The densities of crystals of two elements

We look at the densities of 9 crystals of two elements. The numbers are calculated, not measured. The method is rVV10, and the program is the unnamed code. Note the difference in origin: the mean atomic mass is set by the formula, while the other values are calculated.

| crystal | mean atomic mass (u) | density (g/cm³) |
|---|---|---|
| FeCl3 (R-3) | 41 | 2.90 |
| CuCl2 (P4/mmm) | 45 | 2.96 |
| CoCl2 (CdI2 type) | 43 | 3.47 |
| GeSe2 (I-42d) | 77 | 4.62 |
| As2Se3 (Pnma) | 77 | 4.99 |
| SbSe2 (C2/m) | 93 | 5.44 |
| PbS (P4/nmm) | 120 | 7.36 |
| AuO2 (Fd-3m) | 76 | 7.51 |
| TaSe2 (R3m) | 113 | 8.20 |

The range of the density runs from 2.90 g/cm³ for FeCl3 to 8.20 g/cm³ for TaSe2. Crystals with a higher density mostly have a higher mean atomic mass as well. This is a tendency, not a strict rule. One exception is AuO2 against SbSe2. AuO2 has the higher density (7.51 g/cm³ against 5.44 g/cm³). Yet its mean atomic mass is lower: 76 u against 93 u. Density is mean atomic mass divided by volume per atom. SbSe2 has the heavier atoms. But its volume per atom is 28.46 Å³, compared with 16.87 Å³ for AuO2. That larger volume makes SbSe2 the less dense crystal. Consider the 3 crystals that contain chlorine. Their density averages 3.11 g/cm³. For all other crystals, the average is 6.35 g/cm³.